### Mean nearest-neighbour distance, formation energy, density and minimum direct gap of crystals of space group P2_1/c

The following table gives calculated mean nearest-neighbour distance, formation energy, density and minimum direct gap for 6 crystals of space group P2_1/c. The calculations used PBE and were carried out in the unnamed code. As a rule, PBE yields slightly larger volumes than measurement, and therefore slightly lower densities.

| crystal | mean nearest-neighbour distance (Å) | formation energy (eV/atom) | density (g/cm³) | minimum direct gap (eV) |
|---|---|---|---|---|
| SrLiSbS3 | 2.58 | −1.1934 | 3.46 | 1.638 |
| MgSiO3 | 1.71 | −2.7957 | 3.09 | 4.666 |
| SnSe2O6 | 1.77 | −1.0313 | 4.28 | 3.343 |
| CoP2 | 2.21 | −0.5701 | 5.11 | 0.494 |
| GeSe2O6 | 1.75 | −0.9907 | 4.32 | 3.455 |
| TiGeO4 | 1.92 | −2.2647 | 5.00 | 1.500 |

The table shows an inverse tendency between minimum direct gap and mean nearest-neighbour distance. A larger minimum direct gap mostly comes with a smaller mean nearest-neighbour distance. A counterexample: SrLiSbS3 (minimum direct gap 1.638 eV, mean nearest-neighbour distance 2.58 Å) and CoP2 (minimum direct gap 0.494 eV, mean nearest-neighbour distance 2.21 Å). The minimum direct gap of SrLiSbS3 is larger, yet its mean nearest-neighbour distance is larger. Of the crystals listed, MgSiO3 has the largest minimum direct gap (4.666 eV) and CoP2 has the smallest minimum direct gap (0.494 eV).